The table below lists 7 point defects in crystals that contain lithium with their density of states near the Fermi level and defect formation energy, all of them calculated with PBEsol in Quantum ESPRESSO 7.5.

\begin{tabular}{lrrrr}
\hline
crystal & crystal structure & defect & DOS within 0.4 eV of the Fermi level (states/eV per atom) & defect formation energy (eV) \\
\hline
LiAl & R-3m & Li-on-Al antisite, +2\% biaxial strain in the (111) plane, cell of 32 atoms & 0.17 & -0.4 \\
NaLiAu2Ge2 & Imm2 & Li-on-Na antisite, cell of 24 atoms & 0.27 & -0.3 \\
Li3Au & Fm-3m & Li vacancy (next to 8 Li), cell of 31 atoms & 0.32 & 0.0 \\
LiHg & R-3m & Li vacancy, cell of 31 atoms & 0.33 & 0.9 \\
Li3Ti8O16 & P-4m2 & O vacancy (site 2 of 4), cell of 26 atoms & 0.39 & 5.8 \\
LiPd2Ge & Heusler & Ge-on-Pd antisite, cell of 32 atoms & 0.39 & 1.3 \\
Ba6NaLiN2 & P-6m2 & Ba interstitial, cell of 31 atoms & 0.85 & 1.0 \\
\hline
\end{tabular}

There is a tendency here: where the density of states near the Fermi level is higher, the defect formation energy is usually higher too. Compare the Ba interstitial in Ba6NaLiN2 with the O vacancy in Li3Ti8O16. The density of states near the Fermi level is higher for the Ba interstitial in Ba6NaLiN2 (0.85 states/eV per atom against 0.39 states/eV per atom), but the defect formation energy of the Ba interstitial in Ba6NaLiN2 is lower (1.0 eV against 5.8 eV). The Ba interstitial in Ba6NaLiN2 comes out with the highest density of states near the Fermi level in the table, 0.85 states/eV per atom, while the Li-on-Al antisite in LiAl has the lowest, 0.17 states/eV per atom.